I calculated minimum direct gaps for 14 crystals that contain rubidium with rSCAN, using Quantum ESPRESSO. The results are collected in the table below. Before these calculations, I had relaxed the crystal structures with r2SCAN. Unlike the other values, the mean atomic mass follows from the formula alone. Calculations of this kind say nothing about whether each of these crystals can be made, and some exist only on paper.

| crystal | structure | minimum direct gap (eV) | mean atomic mass (u) |
|---|---|---|---|
| RbKMg2F6 | Fm-3m | 8.3 | 28.7 |
| CsRbZrF6 | P-3m1 | 7.7 | 47.1 |
| RbKCa2F6 | Fm-3m | 7.2 | 31.9 |
| RbClO3 | R3m | 5.8 | 33.8 |
| RbCdBr3 | P6_3mc | 3.2 | 87.5 |
| RbIO3 | R3m | 3.2 | 52.1 |
| RbAgCl2 | P-3m1 | 3.1 | 66.1 |
| RbO3F | R3m | 2.8 | 30.5 |
| RbO | P6_3/mmc | 2.7 | 50.7 |
| RbCdI3 | P6_3mc | 2.4 | 115.7 |
| RbO | P-62m | 2.4 | 50.7 |
| RbAuH2S2 | Pm | 1.5 | 58.1 |
| Rb2PtC2 | P-3m1 | 1.2 | 78.0 |
| Rb2PtI6 | Fm-3m | 0.7 | 125.3 |

I find the largest minimum direct gap for RbKMg2F6 (8.3 eV) and the smallest for Rb2PtI6 (0.7 eV). In most cases a larger minimum direct gap goes along with a lower mean atomic mass. This does not hold for RbCdBr3 and RbO (P-62m). Although RbCdBr3 has the larger minimum direct gap (3.2 eV against 2.4 eV), its mean atomic mass of 87.5 u is higher than that of RbO (P-62m), 50.7 u. For the 4 crystals that contain fluorine, the minimum direct gap averages 6.5 eV. For all other crystals in the table it averages 2.6 eV.